Computed Debye temperature, Young's modulus and maximum zone-centre phonon frequency without LO shift for a set of crystals that contain magnesium

The table lists the Debye temperature, Young's modulus and maximum zone-centre phonon frequency without LO shift of 8 crystals that contain magnesium, calculated with LDA in VASP 6.6.1.

```
crystal              elastic Debye temperature (K)  Young's modulus (GPa)  max. phonon at Γ, no LO shift (cm⁻¹)
MgHgSe2 (P-4m2)                                178                  40.92                                288.55
Mg2CdHg2Se5 (I-4m2)                            180                  41.82                                306.13
MgHg (CsCl type)                               160                  43.30                                170.49
MgS (wurtzite)                                 349                  49.58                                349.32
Mg4HgO5 (Immm)                                 549                 204.02                                612.92
Mg4CdO5 (Immm)                                 714                 260.70                                626.60
CaMg4O5 (Immm)                                 866                 280.99                                641.60
Mg4ZnO5 (Immm)                                 829                 299.01                                627.84
```

Maximum zone-centre phonon frequency without LO shift ranges from 170.49 cm⁻¹ for MgHg to 641.60 cm⁻¹ for CaMg4O5. Maximum zone-centre phonon frequency without LO shift and Debye temperature rank the crystals identically. Replacing one element by the next one down its group lowers the maximum zone-centre phonon frequency without LO shift each time: Mg4ZnO5 627.84 cm⁻¹, Mg4CdO5 626.60 cm⁻¹, Mg4HgO5 612.92 cm⁻¹.